# Summary of maximum zone-centre phonon frequency without LO shift and Young's modulus for crystals of space group Cm

This memo reports the maximum zone-centre phonon frequency without LO shift and Young's modulus of 14 crystals of space group Cm. All values were calculated with EAM using LAMMPS 22 Jul 2025.

```
crystal    max. phonon at Γ, no LO shift (cm⁻¹)  Young's modulus (GPa)
Cu3AgPt                                   235.3                     96
CoPd2Pt                                   237.8                    189
Cu4AgPt                                   239.4                     78
TaW2Mo2                                   243.1                    315
TaW3Mo3                                   253.2                    330
Ni3Cu5                                    270.2                    159
CoNi3Pt2                                  280.8                    163
NiCu2Pt                                   285.5                    162
FeCo2Pt                                   288.4                    123
Co5NiPd                                   291.3                    150
Co4NiCu5                                  294.1                    160
Fe3Co2Ni2                                 298.3                    135
CoNiCu                                    300.0                    173
Fe2Co3Ni                                  320.1                    144
```

At 330 GPa, the Young's modulus of TaW3Mo3 is the highest in this set. That of Cu4AgPt, at 78 GPa, is the lowest. The values of Young's modulus do not follow those of maximum zone-centre phonon frequency without LO shift in any recognizable pattern here. A close match in maximum zone-centre phonon frequency without LO shift does not imply a close match in Young's modulus. The maximum zone-centre phonon frequency without LO shift of CoPd2Pt is 237.8 cm⁻¹ and that of Cu4AgPt is 239.4 cm⁻¹, while the corresponding Young's moduli are 189 GPa and 78 GPa.